### Data brief: energy above the bulk and minimum direct gap of sheets that contain selenium

Each row is one of 18 sheets that contain selenium. The columns give energy above the bulk and minimum direct gap. Every value was calculated with PBE+D3(BJ), using CP2K 2026.2.

\begin{tabular}{lrrr}
\hline
crystal & form & energy above the bulk (J/m²) & minimum direct gap (eV) \\
\hline
Sb4Te4SeS & 2 layers & 0.55 & 0.414 \\
Bi2Sb2Te3Se3 & single layer & 0.54 & 1.046 \\
Sb2TeSe2 & single layer & 0.51 & 0.972 \\
Sb2Se3 & 3 layers & 0.45 & 0.194 \\
BiSb3Te2Se4 & 2 layers & 0.45 & 0.527 \\
BiSbSe3 & 2 layers & 0.44 & 0.457 \\
BiSbTe2Se & 3 layers & 0.44 & 0.346 \\
GeSnSe4 & single layer & 0.41 & 0.407 \\
GeSeS & single layer & 0.41 & 0.734 \\
SnSeS & 2 layers & 0.39 & 1.139 \\
GeSn2Se6 & single layer & 0.39 & 0.354 \\
Sn2SeS3 & single layer & 0.39 & 1.142 \\
SnSe2 & single layer & 0.38 & 1.129 \\
Sn3Se2S4 & 2 layers & 0.36 & 0.878 \\
Al2TeSe & 3 layers & 0.36 & 1.241 \\
Ga2SeS & 2 layers & 0.33 & 1.752 \\
GaSe & single layer & 0.31 & 2.136 \\
GaIn3Te2Se2 & single layer & 0.31 & 1.230 \\
\hline
\end{tabular}

The energy above the bulk and the minimum direct gap tend to move in opposite directions. Crystals with a higher energy above the bulk mostly have a smaller minimum direct gap. Compare Bi2Sb2Te3Se3 with GeSn2Se6. The energy above the bulk of Bi2Sb2Te3Se3 is higher, at 0.54 J/m² against 0.39 J/m². The minimum direct gap of Bi2Sb2Te3Se3 is larger, at 1.046 eV against 0.354 eV. This breaks the trend. Another departure involves Sb2TeSe2 and GeSnSe4. With 0.51 J/m², Sb2TeSe2 exceeds the 0.41 J/m² of GeSnSe4 in energy above the bulk. The minimum direct gap of Sb2TeSe2 still does not follow. At 0.972 eV, it is larger than the 0.407 eV of GeSnSe4.